**Density, volume per atom and band gap for a set of crystals that contain aluminium**

This table holds calculated density, volume per atom and band gap for 9 crystals that contain aluminium. The calculations were done in ABINIT 10.8.3 at the PBE level. The mean atomic mass in the table is not a result of the calculations. It follows directly from the formula.

| crystal | structure | mean atomic mass (u) | density (g/cm³) | volume per atom (Å³) | band gap (eV) |
|---|---|---|---|---|---|
| TiAl2 | fluorite | 33.9 | 2.83 | 19.9 | 0.0 |
| CaLiAlF6 | P-31c | 20.9 | 2.86 | 12.1 | 7.6 |
| Al2BN3 | Cm | 17.8 | 3.29 | 9.0 | 4.3 |
| Li3AlGa2O6 | P31m | 23.6 | 3.60 | 10.9 | 1.1 |
| AlGaPN | P-6m2 | 35.4 | 3.73 | 15.8 | 0.0 |
| ZrAl3 | Cu3Au type | 43.0 | 4.14 | 17.3 | 0.0 |
| ZrAl2 | P6/mmm | 48.4 | 4.43 | 18.1 | 0.0 |
| CeYAl4 | F-43m | 56.2 | 4.49 | 20.8 | 0.0 |
| AlGaO3 | R32 | 28.9 | 5.10 | 9.4 | 3.7 |

There is a tendency for the volume per atom to be larger when the mean atomic mass is higher. One exception is ZrAl3. Its mean atomic mass is higher than that of TiAl2 (43.0 u against 33.9 u), and still its volume per atom, at 17.3 Å³, is smaller than that of TiAl2, at 19.9 Å³. The mean volume per atom is 12.0 Å³ for the 3 crystals that contain gallium and 16.2 Å³ for all others.